Here 7 crystals that contain germanium are listed with effective hole mass and band gap. These values were calculated in GPAW with revPBE. Before these calculations, all structures were relaxed with rev-vdW-DF2. Mean atomic masses come from the chemical formula alone.

```
crystal     structure  mean atomic mass (u)  hole mass (mₑ)  band gap (eV)
ScGe2SbSe5       P3m1                  78.5            0.71          0.609
Ge2SeS         Pmc2_1                  64.1            0.43          0.955
Ge2SeS         P2_1/m                  64.1            0.47          0.983
ScGe2SbS5        P3m1                  52.5            1.25          0.779
Sc2Ge2S5        P-3m1                  43.9            0.51          0.954
ZnGeO2         Cmc2_1                  42.5            0.72          1.351
MgGeO2         Cmc2_1                  32.2            1.00          1.874
```

The band gap ranges from 0.609 eV for ScGe2SbSe5 to 1.874 eV for MgGeO2. The band gap and the mean atomic mass tend to move in opposite directions in this table. The tendency fails for Ge2SeS (P2_1/m) and Sc2Ge2S5. The band gap is 0.983 eV for Ge2SeS (P2_1/m) and 0.954 eV for Sc2Ge2S5. The mean atomic mass is 64.1 u for Ge2SeS (P2_1/m) and 43.9 u for Sc2Ge2S5, so that of Ge2SeS (P2_1/m) is higher. The crystals Ge2SeS (Pmc2_1) and Sc2Ge2S5 have nearly the same band gap, 0.955 eV and 0.954 eV. Their mean atomic mass differs clearly, with 64.1 u for Ge2SeS (Pmc2_1) and 43.9 u for Sc2Ge2S5.